# Computed mean nearest-neighbour distance, product of resistivity and mean free path and Drude plasma energy of crystals of space group Pmm2 that contain carbon

We calculated the mean nearest-neighbour distance, product of resistivity and mean free path and Drude plasma energy of 8 crystals of space group Pmm2 that contain carbon with r2SCAN in the unnamed code. The table reports the results.

| crystal | mean nearest-neighbour distance (Å) | resistivity × mean free path (×10⁻¹⁶ Ω m²) | Drude plasma energy (eV) |
|---|---|---|---|
| VWC2 | 2.15 | 7.7 | 4.9 |
| NbWSiC | 2.31 | 14.1 | 4.4 |
| NbWC2 | 2.21 | 8.9 | 5.0 |
| Ta2SiC | 2.36 | 14.2 | 3.9 |
| NbVCN | 2.15 | 9.3 | 4.2 |
| WMoSiC | 2.28 | 13.4 | 4.2 |
| VWSiC | 2.23 | 15.5 | 3.4 |
| TaWSiC | 2.31 | 15.1 | 4.2 |

The mean nearest-neighbour distance broadly follows the product of resistivity and mean free path. One exception is VWSiC. Its product of resistivity and mean free path of 15.5 ×10⁻¹⁶ Ω m² exceeds the 14.1 ×10⁻¹⁶ Ω m² of NbWSiC, but its mean nearest-neighbour distance (2.23 Å) is smaller than that of NbWSiC (2.31 Å).